Table of crystals that contain manganese with density, formation energy, net spin moment per atom and volume per atom

The numbers below are calculated, not measured: density, formation energy, net spin moment per atom and volume per atom for 11 crystals that contain manganese, obtained with LDA in Quantum ESPRESSO.

| crystal | structure | density (g/cm³) | formation energy (eV/atom) | net moment per atom (μB) | volume per atom (Å³) |
|---|---|---|---|---|---|
| MnPd | P4/mmm | 9.7 | 0.0924 | 2.2 | 13.85 |
| MnAs | Pnma | 8.2 | -0.2831 | 0.8 | 13.22 |
| MnFeGe2 | P6/mmm | 7.8 | -0.1750 | 0.7 | 13.63 |
| Mn2FeAuO4 | Pmmm | 8.6 | -0.8960 | 1.3 | 10.36 |
| Mn2P2O7 | P2_1/c | 3.9 | -2.1864 | 0.9 | 10.89 |
| MnCo2Si | Heusler | 8.0 | -0.4116 | 1.2 | 10.43 |
| MnAl2Ni | P4/mmm | 5.9 | -0.4400 | 0.5 | 11.75 |
| LiNbMnO4 | Imma | 4.8 | -2.3829 | 0.5 | 10.76 |
| MnFeNi6 | P4/mmm | 9.3 | -0.0579 | 1.2 | 10.33 |
| Ti2MnO4 | F-43m | 4.9 | -2.7631 | 0.1 | 10.46 |
| MnZn2Ni | P4/mmm | 8.8 | -0.0418 | 0.6 | 11.54 |

Density and formation energy broadly move in the same direction in this set: a higher density tends to come with a higher formation energy. For Mn2FeAuO4 and MnFeGe2, the density is 8.6 g/cm³ and 7.8 g/cm³, and the formation energy is -0.8960 eV/atom and -0.1750 eV/atom. Here the crystal with the higher density has the lower formation energy, against the tendency.